Effective hole mass, elastic constant C11, elastic constant C33 and elastic constant C44 of crystals that contain potassium, calculated values

For this sheet I ran PBE calculations in VASP 6.6.1 on 6 crystals that contain potassium. The table gives the resulting effective hole mass, elastic constant C11, elastic constant C33 and elastic constant C44.

```
crystal  structure  hole mass (mₑ)  C11 (GPa)  C33 (GPa)  C44 (GPa)
CsKI2        P-3m1            1.25       13.1       18.4          6
KTlBr2       P-3m1            1.23       20.3       27.3          9
CsK3Cl4       R-3m            1.84       25.8       24.1         12
K5Sr2P3     I4/mmm            0.63       36.1       32.9         10
KNbS3          R3m            0.70       77.8       61.8          2
KLuS2         R-3m            0.51       96.5       79.8         27
```

In this table CsK3Cl4 has the largest effective hole mass, 1.84 mₑ, and KLuS2 the smallest, 0.51 mₑ. Crystals with a higher elastic constant C33 mostly have a smaller effective hole mass. The tendency does not hold for CsK3Cl4 and CsKI2: although the elastic constant C33 of CsK3Cl4 (24.1 GPa) is higher than that of CsKI2 (18.4 GPa), the effective hole mass of CsK3Cl4 (1.84 mₑ) is larger than that of CsKI2 (1.25 mₑ).